We used UPET with PET-OMat-S to calculate the minimum optical phonon frequency, maximum zone-centre phonon frequency without LO shift and mean nearest-neighbour distance of 14 crystals that contain zirconium. The table shows the values.

```
crystal      structure  min. optical phonon at Γ (cm⁻¹)  max. phonon at Γ, no LO shift (cm⁻¹)  mean nearest-neighbour distance (Å)
ZrAlB4            Pmmm                              110                                 933.1                                1.992
ZrTi7N4             Cm                              104                                 627.2                                2.092
Zr2AlInN4         Cmmm                              104                                 534.0                                2.196
ZrTa3C4           C2/m                               91                                 643.2                                2.244
Zr3SiO4           Imm2                             -225                                 488.1                                2.246
Zr2C              R-3m                              169                                 549.7                                2.300
ZrNiPt2Si4          Pm                               62                                 389.1                                2.439
Zr2VCo3Si3        Amm2                              111                                 411.4                                2.450
ZrTaV2Si4         Pmm2                               49                                 403.7                                2.535
ZrVSi4            F222                              151                                 430.8                                2.568
Sr3Zr3In2C2      P-4m2                             -307                                 539.2                                2.602
Zr2InCoNi         Cmmm                               95                                 238.0                                2.661
ZrSe         NiAs type                              143                                 209.0                                2.765
CaZrPt4          F-43m                               13                                 240.4                                2.837
```

In general, a higher maximum zone-centre phonon frequency without LO shift goes with a smaller mean nearest-neighbour distance, with some exceptions. For Sr3Zr3In2C2 and ZrNiPt2Si4 the order is not as expected. Sr3Zr3In2C2 has a higher maximum zone-centre phonon frequency without LO shift (539.2 cm⁻¹ against 389.1 cm⁻¹) and a larger mean nearest-neighbour distance (2.602 Å against 2.439 Å). Zr2C and Zr2AlInN4 likewise depart from the trend. Of the two, Zr2C has the higher maximum zone-centre phonon frequency without LO shift (549.7 cm⁻¹ and 534.0 cm⁻¹). The mean nearest-neighbour distance of Zr2C (2.300 Å) is nonetheless larger than that of Zr2AlInN4 (2.196 Å). Of all entries, ZrAlB4 has the highest maximum zone-centre phonon frequency without LO shift (933.1 cm⁻¹). ZrSe has the lowest (209.0 cm⁻¹). In the table, imaginary phonon frequencies are given with a negative sign. Any structure with such a frequency is unstable in this form.